# The density and volume per atom of crystals that contain nickel from calculation

I ran SCAN calculations in VASP for 21 crystals that contain nickel, and the table gives their density and volume per atom.

| crystal | density (g/cm³) | volume per atom (Å³) |
|---|---|---|
| Ni3Si (Cu3Au type) | 8.3 | 10.3 |
| InNiBi (half-Heusler) | 9.9 | 21.4 |
| MgNi2Sn (Heusler) | 7.7 | 14.0 |
| NiCu2Ag (P-3m1) | 9.7 | 12.6 |
| NiCuRu (Imm2) | 10.6 | 11.7 |
| Mn2NiPtSb2 (P-62m) | 9.7 | 17.3 |
| FeNi (P4/mmm) | 8.7 | 11.0 |
| ScNi2Sn (Heusler) | 7.9 | 14.8 |
| Hf2CoNi2Si4 (Imm2) | 7.9 | 15.0 |
| NiPt (P4/mmm) | 16.5 | 12.7 |
| AlNi (P2_13) | 6.0 | 11.8 |
| ZrNi2Sb (P6_3/mmc) | 8.8 | 15.6 |
| NbNiSi4 (F222) | 5.4 | 13.6 |
| Ni3Pb2S2 (R-3m) | 8.8 | 17.6 |
| Co3NiSi8 (I4/mmm) | 5.1 | 12.5 |
| Al2NiPt (P2_1) | 9.8 | 13.1 |
| Mn2NiAuSb2 (P-62m) | 9.1 | 18.5 |
| NiRu3Si8 (Pm-3m) | 5.7 | 14.2 |
| NiAs (NiAs type) | 8.1 | 13.8 |
| TaGa2Ni (I4/mmm) | 11.0 | 14.3 |
| HfNiSi (half-Heusler) | 9.4 | 15.6 |

The largest volume per atom in the table belongs to InNiBi (21.4 Å³), the smallest to Ni3Si (10.3 Å³). Knowing the volume per atom of a crystal in this set says little about its density. To get the density in g/cm³, divide the mean atomic mass (in u) by the volume per atom (in Å³) and multiply by 1.6605. A pair with almost equal volume per atom is NiRu3Si8 and TaGa2Ni, at 14.2 Å³ and 14.3 Å³. Their density differs clearly, at 5.7 g/cm³ and 11.0 g/cm³.